This table covers 8 crystals that contain arsenic and gives density and band gap for each. The values come from RPBE+D3 calculations run in VASP.

| crystal | density (g/cm³) | band gap (eV) |
|---|---|---|
| In2SbAs (P-4m2) | 5.43 | 0.000 |
| In4SbAs3 (P3m1) | 5.40 | 0.000 |
| InAs (zinc blende) | 5.37 | 0.000 |
| InB3As4 (P-43m) | 5.33 | 0.000 |
| In6Sb3AsP2 (P31m) | 5.23 | 0.000 |
| Ga3AlAs4 (Amm2) | 4.76 | 0.662 |
| GaAlAs2 (R3m) | 4.40 | 0.881 |
| Al2SbAs (P-4m2) | 3.95 | 0.787 |

The highest density belongs to In2SbAs (5.43 g/cm³), and the lowest density to Al2SbAs (3.95 g/cm³). Where the density is higher, the band gap is mostly smaller. One exception is GaAlAs2. Its density is higher than that of Al2SbAs, 4.40 g/cm³ against 3.95 g/cm³. Yet its band gap is larger, 0.881 eV against 0.787 eV. The mean density is 5.35 g/cm³ for the 5 crystals that contain indium, and 4.37 g/cm³ for the rest.